# Calculated volume per atom, density and formation energy, crystals of space group Pmm2

Runs in VASP with PBE+D3(BJ) gave the volume per atom, density and formation energy of the 16 crystals of space group Pmm2 listed in the table.

| crystal | volume per atom (Å³) | density (g/cm³) | formation energy (eV/atom) |
|---|---|---|---|
| VWMo2S8 | 17.0 | 5.557 | -0.984 |
| TaWMo2S8 | 17.6 | 6.387 | -1.024 |
| GaIn5Bi5P | 27.7 | 8.594 | 0.040 |
| B4SbN3 | 13.5 | 3.191 | 0.125 |
| TaMo3S8 | 17.6 | 5.714 | -1.039 |
| TiTaW2Se8 | 20.5 | 8.300 | -0.693 |
| TaW2MoSe8 | 20.1 | 8.775 | -0.641 |
| TaWMo2Se8 | 20.1 | 8.185 | -0.671 |
| TaWSn2S8 | 20.8 | 5.717 | -0.511 |
| ZrW3S8 | 18.3 | 6.817 | -1.004 |
| Sr2ZrGeO6 | 12.9 | 5.587 | -2.841 |
| ZrTaW2Se8 | 21.2 | 8.307 | -0.721 |
| AlAuTeSe | 23.7 | 7.537 | -0.209 |
| In2HSe2I | 22.7 | 6.271 | -0.114 |
| FeCuPCl | 17.6 | 4.377 | -0.056 |
| ReMo3S8 | 17.2 | 5.894 | -0.855 |

The volume per atom was largest for GaIn5Bi5P (27.7 Å³) and smallest for Sr2ZrGeO6 (12.9 Å³). Crystals with a larger volume per atom mostly had a higher density as well. Against this tendency, the density of AlAuTeSe (7.537 g/cm³) was lower than that of TaW2MoSe8 (8.775 g/cm³), even though AlAuTeSe had the larger volume per atom (23.7 Å³ against 20.1 Å³). Density was taken as the mean atomic mass divided by the volume per atom. With mass in u and volume in Å³, the quotient was multiplied by 1.6605 to give g/cm³. TiTaW2Se8 and TaWSn2S8 had nearly the same volume per atom (20.5 Å³ and 20.8 Å³) but clearly different values of density (8.300 g/cm³ and 5.717 g/cm³).